## Table of minimum optical phonon frequency and transverse speed of sound for crystals of four elements

This page collects 15 crystals of four elements together with their minimum optical phonon frequency and transverse speed of sound, which we calculated with PBEsol using the unnamed code.

```
crystal	structure	min. optical phonon at Γ (cm⁻¹)	transverse speed of sound (km/s)
Sc2SiGeO7	Cm	109.40	3.906
Sc3Al3Ga2Ir	P-62m	122.07	3.590
InCu2BSe4	I-4	57.74	2.318
Ga3SbAsP	P3m1	45.40	2.755
BaSrGe2O6	Fm-3m	71.45	4.261
AlGaInSb3	P6_3mc	23.84	2.161
GaInCu2O4	C2/m	94.88	2.744
Ga2BSbAs2	P3m1	54.03	3.066
YTiTa2O8	C2	111.15	2.878
ZrHfTi4N6	C2/m	144.15	4.931
Na2GaCoO4	C2/m	179.43	4.135
Be2GeSnAs4	I-4	83.14	3.043
AlGaIn2O6	R3	137.39	3.572
Zr2NbC2N	P-3m1	144.77	5.057
Zn2CdHgSe4	R3m	23.07	1.766
```

As a rule of thumb for this table, a higher transverse speed of sound goes along with a higher minimum optical phonon frequency, though not in every case. The tendency does not hold for BaSrGe2O6 and YTiTa2O8. Although the transverse speed of sound of BaSrGe2O6 is higher (4.261 km/s against 2.878 km/s), its minimum optical phonon frequency is lower than that of YTiTa2O8 (71.45 cm⁻¹ against 111.15 cm⁻¹). A further exception is found in Ga2BSbAs2 and GaInCu2O4, where Ga2BSbAs2 has the higher transverse speed of sound of the two (3.066 km/s versus 2.744 km/s) while its minimum optical phonon frequency (54.03 cm⁻¹) is lower than that of GaInCu2O4 (94.88 cm⁻¹). Looking at the minimum optical phonon frequency, the values span from 23.07 cm⁻¹ for Zn2CdHgSe4 to 179.43 cm⁻¹ for Na2GaCoO4. For the 3 crystals that contain antimony, the minimum optical phonon frequency averages 41.09 cm⁻¹, whereas the other crystals come to 106.55 cm⁻¹ on average. These results say nothing about whether every crystal listed here can be synthesised, and some are known only from calculations.